The density and volume per atom of selected crystals that contain silicon, as calculated

For 8 crystals that contain silicon, we report the density and volume per atom as obtained from calculations with PBE, run in VASP. No calculation is needed for the mean atomic mass, which is obtained from the composition given by the formula.

| crystal | structure | mean atomic mass (u) | density (g/cm³) | volume per atom (Å³) |
|---|---|---|---|---|
| LiSi2 | P6_3/mmc | 21.04 | 2.33 | 15.0 |
| Cr2MoSi6 | C222 | 40.94 | 5.44 | 12.5 |
| RuSi6 | Fmm2 | 38.51 | 4.30 | 14.9 |
| Si2Br | antifluorite | 45.36 | 3.12 | 24.1 |
| MoSi3 | P-6m2 | 45.05 | 5.02 | 14.9 |
| Si2Bi2Se | P6/mmm | 110.62 | 6.29 | 29.2 |
| Ga2Si3 | R-3c | 44.74 | 4.09 | 18.1 |
| CdSi2 | I4/mcm | 56.19 | 4.75 | 19.7 |

Of all entries, Si2Bi2Se has the largest volume per atom, at 29.2 Å³, while Cr2MoSi6 has the smallest volume per atom, at 12.5 Å³. Looking at the volume per atom and the mean atomic mass side by side, the two tend to increase together: a larger volume per atom mostly comes with a higher mean atomic mass. One departure from this trend is LiSi2: its volume per atom of 15.0 Å³ is larger than that of Cr2MoSi6 (12.5 Å³), yet its mean atomic mass, 21.04 u, is lower than the 40.94 u of Cr2MoSi6.